### Table of lattice parameter a and Debye temperature for crystals with the zinc-blende structure

Below are lattice parameter a and Debye temperature of 14 crystals with the zinc-blende structure. All values were calculated with LDA using VASP.

```
crystal   a (Å)  elastic Debye temperature (K)
SiC      4.3399                           1159
GaN      4.4607                            628
BP       4.4985                           1077
BeSe     5.0931                            461
ZnS      5.3065                            369
GaP      5.3948                            443
AlP      5.4427                            541
MgS      5.5993                            355
GaAs     5.6110                            341
InP      5.8323                            300
HgS      5.8360                            165
InAs     6.0367                            241
AlSb     6.1294                            284
InSb     6.4609                            197
```

The Debye temperature is highest for SiC at 1159 K and lowest for HgS at 165 K. Where the Debye temperature is higher, the lattice parameter a is usually smaller. Counterexample: AlP, Debye temperature 541 K, lattice parameter a 5.4427 Å, against ZnS, Debye temperature 369 K, lattice parameter a 5.3065 Å. The Debye temperature is higher for AlP, the lattice parameter a larger. AlSb and HgS also go against the tendency. The Debye temperature of AlSb is higher, 284 K compared with 165 K, while the lattice parameter a of AlSb is larger, 6.1294 Å compared with 5.8360 Å for HgS. The series BP 1077 K, AlP 541 K, GaP 443 K, InP 300 K shows the Debye temperature falling steadily down the group.